**Table of volume per atom and maximum zone-centre phonon frequency without LO shift for crystals that contain ruthenium**

The volume per atom and maximum zone-centre phonon frequency without LO shift were calculated for 6 crystals that contain ruthenium. The method is RPBE. The program is VASP.

```
crystal           volume per atom (Å³)  max. phonon at Γ, no LO shift (cm⁻¹)
RuSi (CsCl type)                  12.8                                216.36
RuSn2 (rutile)                    24.9                                236.06
RuSb2 (Pnnm)                      22.2                                227.08
RuP2 (Pnnm)                       14.9                                485.23
ZrRu (CsCl type)                  17.8                                176.10
RuAs2 (Pnnm)                      17.5                                287.16
```

In this table, the maximum zone-centre phonon frequency without LO shift does not follow the volume per atom in any clear way. Consider RuP2 14.9 Å³, RuAs2 17.5 Å³, RuSb2 22.2 Å³. One element goes down a group from each crystal to the next. The volume per atom rises every time.